Crystals that contain arsenic compared by minimum direct gap, maximum zone-centre phonon frequency without LO shift and minimum optical phonon frequency

Using the unnamed code with PBE, we computed the minimum direct gap, maximum zone-centre phonon frequency without LO shift and minimum optical phonon frequency of 11 crystals that contain arsenic. The table summarizes the results.

| crystal | structure | minimum direct gap (eV) | max. phonon at Γ, no LO shift (cm⁻¹) | min. optical phonon at Γ (cm⁻¹) |
|---|---|---|---|---|
| Na2TaAsO6 | R-3 | 2.504 | 872.9 | 70.67 |
| Li2TaAsO6 | R3 | 3.174 | 832.8 | 178.27 |
| B4SbAs2P | Pmm2 | 0.818 | 738.1 | 136.00 |
| Al4GaAs4P | R3m | 1.257 | 423.8 | 49.58 |
| Al6Sb3As2P | P31m | 0.261 | 389.0 | 59.65 |
| Al3SbAs2 | I-4m2 | 1.091 | 357.9 | 71.32 |
| Ga2In3As2P3 | Cm | 0.167 | 334.8 | 48.66 |
| Tl3AsSe2S | Cm | 0.943 | 326.0 | 23.64 |
| InAsTeS2 | Imm2 | 0.268 | 320.4 | −155.43 |
| Tl3AsSe3 | R3m | 0.903 | 230.7 | 17.21 |
| K2PbAs2 | Ibam | 0.529 | 182.7 | 26.17 |

The highest minimum optical phonon frequency in the table belongs to Li2TaAsO6 (178.27 cm⁻¹), the lowest to InAsTeS2 (−155.43 cm⁻¹). Looking across the table, maximum zone-centre phonon frequency without LO shift and minimum optical phonon frequency mostly move together, a higher maximum zone-centre phonon frequency without LO shift usually meaning a higher minimum optical phonon frequency.

Na2TaAsO6 runs against this trend: its maximum zone-centre phonon frequency without LO shift is higher than that of B4SbAs2P (872.9 cm⁻¹ against 738.1 cm⁻¹), yet its minimum optical phonon frequency, at 70.67 cm⁻¹, is lower than the 136.00 cm⁻¹ of B4SbAs2P. Al4GaAs4P is another exception: its maximum zone-centre phonon frequency without LO shift of 423.8 cm⁻¹ is higher than the 357.9 cm⁻¹ of Al3SbAs2, yet its minimum optical phonon frequency of 49.58 cm⁻¹ is lower than the 71.32 cm⁻¹ of Al3SbAs2.

Negative entries in the phonon table stand for imaginary frequencies, so the structure is not stable in this form. Whether every one of these crystals can actually be made is not settled by such calculations. Some of them exist only on paper.